The longitudinal speeds of sound tabulated here were calculated for 10 crystals that contain hafnium. The calculations used PET-OMat-S and were run in UPET 0.3.1. The column for mean atomic mass follows from each formula alone and is independent of the calculations.

```
crystal,structure,longitudinal speed of sound (km/s),mean atomic mass (u)
HfV3O8,Immm,7.84,38.28
HfCrCN,P3m1,7.15,64.13
HfNb3N4,C2/m,7.33,64.15
HfCoNiSi2,I-4m2,5.74,70.46
Zr2Hf3C5,C2/m,6.64,77.80
Hf3WSi8,Amm2,5.21,78.67
HfCoSi,half-Heusler,4.91,88.50
YHfNbAl,Pmm2,3.68,96.82
Hf4GaN3,P6_3/mmc,5.25,103.21
Zr3Hf,Cu3Au type,3.97,113.04
```

The longitudinal speed of sound and the mean atomic mass broadly move in opposite directions: entries whose longitudinal speed of sound is higher mostly have a mean atomic mass that is lower. Hf4GaN3 and HfCoSi illustrate an exception: the longitudinal speed of sound of Hf4GaN3 (5.25 km/s) is higher than that of HfCoSi (4.91 km/s), but the mean atomic mass of Hf4GaN3 (103.21 u) is higher than that of HfCoSi (88.50 u).